**Films with (10-10) faces and their ionisation energy, band gap and electron affinity**

We calculate the ionisation energy, band gap and electron affinity of 18 films with (10-10) faces with HSE06@PBE in GPAW 26.7.0, and the following table reports the results. Before these calculations, we relax the crystal structures with PBEsol.

| crystal | crystal structure | film | ionisation energy (eV) | band gap (eV) | electron affinity (eV) |
|---|---|---|---|---|---|
| GaSb(10-10) | wurtzite | 14.9 Å | 4.7 | 0.9 | 3.773 |
| SiGe(10-10) | wurtzite | 16.9 Å, H-capped | 4.6 | 1.3 | 3.376 |
| Al6SbAs5(10-10) | P31m | 6.1 Å | 5.6 | 1.4 | 4.247 |
| Si(10-10) | P6_3/mmc | 9.9 Å, H-capped | 4.9 | 1.4 | 3.496 |
| CdS(10-10) | NiAs type | 9.9 Å | 6.2 | 1.4 | 4.820 |
| GaAs(10-10) | – | 10 Å, As at the surface | 5.3 | 1.6 | 3.647 |
| Al5InSeC3S2(10-10) | – | 10 Å, In at the surface | 5.0 | 1.7 | 3.314 |
| CdSe(10-10) | wurtzite | 18.7 Å | 6.2 | 1.7 | 4.449 |
| ZnSe(10-10) | wurtzite | 13.8 Å | 6.3 | 2.6 | 3.671 |
| GaN(10-10) | – | 8 Å, Ga at the surface | 6.5 | 2.9 | 3.666 |
| Mg2Zn3CdO6(10-10) | P31m | 14.9 Å | 7.2 | 3.1 | 4.042 |
| Ga4BN5(10-10) | – | 14 Å, B at the surface | 6.7 | 3.2 | 3.516 |
| ZnS(10-10) | wurtzite | 13.1 Å | 6.8 | 3.5 | 3.291 |
| MgSe(10-10) | wurtzite | 11.0 Å | 6.9 | 3.6 | 3.293 |
| AlN(10-10) | wurtzite | 10.8 Å | 6.6 | 3.9 | 2.641 |
| MgO(10-10) | P6_3/mmc | 18.1 Å | 6.5 | 4.7 | 1.831 |
| LiIO3(10-10) | P6_3 | 4.7 Å | 7.4 | 5.9 | 1.472 |
| BaCa2F6(10-10) | P-3m1 | 14.0 Å | 8.5 | 7.6 | 0.961 |

For the band gap, BaCa2F6(10-10) marks the upper end of the table at 7.6 eV, and GaSb(10-10) marks the lower end at 0.9 eV. The band gap and the ionisation energy largely move together: where the band gap is larger, the ionisation energy is usually higher too. One exception concerns MgO(10-10) and Mg2Zn3CdO6(10-10): MgO(10-10) has the larger band gap, 4.7 eV compared with 3.1 eV, but its ionisation energy, 6.5 eV, is lower than the 7.2 eV of Mg2Zn3CdO6(10-10). A comparison of Al5InSeC3S2(10-10) with CdS(10-10) gives one more exception. The band gap is larger for Al5InSeC3S2(10-10) (1.7 eV) than for CdS(10-10) (1.4 eV), but the ionisation energy is lower for Al5InSeC3S2(10-10) (5.0 eV) than for CdS(10-10) (6.2 eV).